For 16 crystals that contain molybdenum, the formation energy, volume per atom and density of states near the Fermi level were computed with r2SCAN. The program used was the unnamed code. The table summarises the results.

| crystal | formation energy (eV/atom) | volume per atom (Å³) | DOS within 0.2 eV of the Fermi level (states/eV per atom) |
|---|---|---|---|
| WMoSi3Ge (P4mm) | −0.279 | 13.80 | 0.1 |
| WMoGe4 (P4/mmm) | 0.013 | 15.04 | 0.2 |
| W7Mo (C2/m) | 0.000 | 15.87 | 0.4 |
| WMo2 (P-3m1) | −0.004 | 15.74 | 0.5 |
| Hf2NbMoN4 (I-4m2) | −1.279 | 11.03 | 0.5 |
| CuRuMo2 (Cmmm) | 0.161 | 14.08 | 0.7 |
| HfNbMoC (P-6m2) | −0.230 | 15.50 | 0.7 |
| Nb5Mo3 (P4/mmm) | −0.115 | 17.00 | 0.8 |
| AgPtMo6 (Pm-3) | 0.157 | 15.62 | 0.9 |
| NbCo2Mo (Cmmm) | 0.123 | 13.21 | 0.9 |
| TiCoMo (Ima2) | −0.084 | 13.98 | 1.0 |
| TaIr2Mo5 (P-4m2) | −0.182 | 15.60 | 1.0 |
| MoN (zinc blende) | −0.124 | 12.40 | 1.1 |
| NbIr2Mo5 (P-4m2) | −0.165 | 15.60 | 1.1 |
| Nb2Fe3Mo (R-3m) | 0.217 | 13.62 | 1.3 |
| Ti2TaMo3 (P4/mmm) | −0.061 | 16.05 | 1.5 |

Among these crystals, the volume per atom is largest for Nb5Mo3 and smallest for Hf2NbMoN4, with values of 17.00 Å³ and 11.03 Å³ respectively. If we compare volume per atom and formation energy, no consistent pattern emerges in this set.